# Density, volume per atom and band gap of crystals of space group P2/m that contain oxygen

The table below collects the density, volume per atom and band gap for 11 crystals of space group P2/m that contain oxygen, computed with PBEsol in GPAW 26.7.0. As for the mean atomic mass, that's read straight off the formula rather than computed.

```
crystal     density (g/cm³)  volume per atom (Å³)  band gap (eV)  mean atomic mass (u)
Si3SnO8                5.13                  8.92            3.0                 27.58
Ti3GeO8                4.68                 10.18            1.6                 28.69
TiNbV2O8               4.90                 10.47            0.0                 30.89
ZrTiGe2O8              5.42                 10.53            1.3                 34.36
Cu2PdPtO4              9.30                 11.00            0.0                 61.57
Hf3GeO8                8.64                 11.79            2.4                 61.34
Zr3GeO8                5.53                 11.87            2.3                 39.52
BiVO4                  7.06                 12.69            0.0                 53.99
SrZrNbPbO6             7.14                 13.37            0.0                 57.49
BaSrHfSnO6             7.38                 13.90            3.5                 61.81
ScInSeO2               5.42                 16.60            0.0                 54.15
```

- Most of the time, the crystal with the larger volume per atom is also the one with the higher mean atomic mass.
- One exception is BiVO4 against Cu2PdPtO4: BiVO4 has the larger volume per atom (12.69 Å³ against 11.00 Å³), yet its mean atomic mass is lower, 53.99 u against 61.57 u.
- For Ti3GeO8 10.18 Å³, Zr3GeO8 11.87 Å³, Hf3GeO8 11.79 Å³, where one element steps down a group, the volume per atom does not rise or fall consistently from one crystal to the next.

Calculated with PBEsol, band gaps usually fall short of the measured ones.